A table of distance to the site's neighbours, change in volume per atom and maximum gap near the Fermi level for point defects in crystals that contain tungsten

Using the unnamed code with r2SCAN, the distance to the site's neighbours, change in volume per atom and maximum gap near the Fermi level of 6 point defects in crystals that contain tungsten were calculated, and they are listed in the following table.

```
crystal,crystal structure,defect,mean distance to neighbours (Å),change in volume (%),max. gap near the Fermi level (eV)
GaCuW2O8,P2,3.12% N,1.92,0.1,0.70
WO3,P4/nmm,12.5% Ti,1.90,0.1,1.44
ZnWO4,P2/c,"Cd-doped, cell of 24 atoms",2.24,3.7,3.36
SrWO4,I4_1/a,25% Lu,2.37,-6.1,3.74
CaWO4,I4_1/a,"Bi-doped, cell of 48 atoms",2.45,0.6,3.89
BaWO4,I4_1/a,"Rb-doped, cell of 24 atoms",2.86,1.6,5.13
```

The maximum gap near the Fermi level and the distance to the site's neighbours tend to rise together: a larger maximum gap near the Fermi level usually goes with a larger distance to the site's neighbours. WO3 with 12.5% Ti and GaCuW2O8 with 3.12% N break the pattern. The maximum gap near the Fermi level is 1.44 eV for WO3 with 12.5% Ti and 0.70 eV for GaCuW2O8 with 3.12% N, yet the distance to the site's neighbours of WO3 with 12.5% Ti, 1.90 Å, is smaller than the 1.92 Å of GaCuW2O8 with 3.12% N. The distance to the site's neighbours of Rb-doped BaWO4, 2.86 Å, is the largest value in the table, and that of WO3 with 12.5% Ti, 1.90 Å, is the smallest.